## Results for crystals of space group P3m1: linear thermal expansion coefficient at 300 K and shear modulus

The calculations used PBEsol as implemented in VASP. They were carried out for 10 crystals of space group P3m1. The table gives the resulting linear thermal expansion coefficient at 300 K and shear modulus.

```
crystal,linear thermal expansion at 300 K (×10⁻⁶/K),shear modulus (GPa)
GaAlSb2,5,29.1
ZnHg2Te3,6,16.1
ZnCdO2,2,24.2
TiAlCu,16,46.4
ZnHgS2,4,22.3
CaGaSnH,17,33.0
AlBSbP,4,58.0
BaGaSnH,14,32.5
AlBP2,3,71.5
Ga2InN3,4,79.7
```

The shear moduli and the linear thermal expansion coefficients at 300 K of these crystals appear unrelated. Taken together, the 3 crystals that contain zinc average 4 ×10⁻⁶/K in linear thermal expansion coefficient at 300 K. The remaining crystals average 9 ×10⁻⁶/K.